### Calculated density and band gap for crystals that contain sodium

Below are the density and band gap of 10 crystals that contain sodium. The calculations used PBEsol as implemented in VASP.

| crystal | structure | density (g/cm³) | band gap (eV) |
|---|---|---|---|
| NaBi | NiAs type | 6.5 | 0.0 |
| Na3Cd | Fm-3m | 2.7 | 0.0 |
| NaFeO2 | C2/m | 4.4 | 0.0 |
| KNa3Te2O6 | P-3 | 3.9 | 3.5 |
| Na3YBr6 | Fm-3m | 3.1 | 3.1 |
| Na4TlBrF4 | R-3m | 4.6 | 0.7 |
| NaLaHf2O6 | Imm2 | 7.8 | 4.1 |
| Na4BrCl3 | Pm-3m | 2.5 | 4.7 |
| Na2TeO4 | Cmcm | 3.6 | 2.2 |
| Na8SeS3 | Pm-3m | 2.1 | 2.3 |

The density does not follow the band gap in any clear way here. The density is highest for NaLaHf2O6, at 7.8 g/cm³, and lowest for Na8SeS3, at 2.1 g/cm³.